## Computed volume per atom, formation energy and density of selected crystals that contain titanium

For this report I calculated the volume per atom, formation energy and density of 14 crystals that contain titanium, using PET-OMAD-S in UPET, and the results are gathered in the table below. The mean atomic mass was not calculated but simply worked out from each formula.

```
crystal	structure	volume per atom (Å³)	formation energy (eV/atom)	density (g/cm³)	mean atomic mass (u)
Ti2VC3	P-3m1	9.46	-0.822	5.35	30.5
HfTi2Ta2NbN6	Pmm2	10.29	-1.558	10.93	67.8
Ti2AlC	R-3m	13.66	-0.739	4.10	33.7
Ca2TiGeN4	I-4	13.67	-1.094	3.90	32.1
TiRh	R-3m	14.66	-0.547	8.54	75.4
TiMoSeS	P3m1	15.00	-0.865	7.05	63.7
TiMo	P2_1/m	15.45	-0.109	7.73	71.9
Ti3Al5	Pmmm	15.63	-0.411	3.70	34.8
TiW7	Pm-3	15.89	0.066	17.43	166.8
Ti2TaW3	P3m1	15.99	-0.059	14.34	138.0
TiNbAl2	Heusler	16.09	-0.172	5.02	48.7
TiPdSi	half-Heusler	16.36	-0.686	6.17	60.8
Zr2Ti2SiGe	C2/m	17.61	-0.739	5.95	63.1
Ba2TiVS6	P-3m1	21.32	-1.587	4.41	56.6
```

The density ranges from 3.70 g/cm³ for Ti3Al5 up to 17.43 g/cm³ for TiW7. Broadly speaking, the density and the mean atomic mass rise together, though there are some exceptions. Ti2VC3 goes against this. Its density is higher than that of Ti3Al5 (5.35 g/cm³ against 3.70 g/cm³), yet its mean atomic mass is lower (30.5 u against 34.8 u). The lower density of Ti3Al5 compared with Ti2VC3, despite its heavier atoms, is explained by the space they occupy: the volume per atom is 15.63 Å³ for Ti3Al5 and 9.46 Å³ for Ti2VC3. Since density is mean atomic mass over volume per atom, the larger volume more than offsets the extra mass. Averaged over the 3 crystals that contain aluminium, the density is 4.27 g/cm³, compared with 8.35 g/cm³ for the rest.